Computed values of gap between filled and empty levels and maximum shift of a host atom across point defects in crystals that contain lead

For 10 point defects in crystals that contain lead, the gap between filled and empty levels and maximum shift of a host atom were calculated with PBE using VASP 6.6.1. The results are collected in the following table.

| crystal | crystal structure | defect | gap between filled and empty levels (eV) | max. shift of a host atom (Å) |
|---|---|---|---|---|
| PbTe | rock salt | Pb vacancy, cell of 31 atoms | 0.000 | 0.042 |
| PbS | rock salt | S vacancy, cell of 31 atoms | 0.000 | 0.055 |
| Pb2SeS | R-3m | S vacancy, cell of 27 atoms | 0.411 | 0.071 |
| PbSb2O6 | P-31m | H interstitial, cell of 28 atoms | 0.000 | 0.268 |
| YMgAuPb | I-4m2 | Mg-on-Pb antisite, −1% biaxial strain in the (001) plane, cell of 32 atoms | 0.000 | 0.295 |
| Zn3Sn2PbP6 | P-4m2 | P vacancy (site 3 of 3), cell of 23 atoms | 0.000 | 0.423 |
| ZrTiPb2O6 | P4mm | O vacancy (next to 1 Zr), cell of 29 atoms | 0.907 | 0.589 |
| Ca2PbO4 | Pbam | Cu interstitial, cell of 29 atoms | 0.000 | 0.736 |
| CsPbBr3 | I4/mcm | Br-on-Pb antisite, cell of 30 atoms | 0.000 | 0.838 |
| BaHf2PbO6 | Pmm2 | Ba interstitial, cell of 31 atoms | 0.277 | 3.216 |

In this table, the maximum shift of a host atom shows no clear dependence on the gap between filled and empty levels. Among the crystals in the table, 4 contain oxygen. Their mean maximum shift of a host atom is 1.202 Å, while that of the rest is 0.287 Å.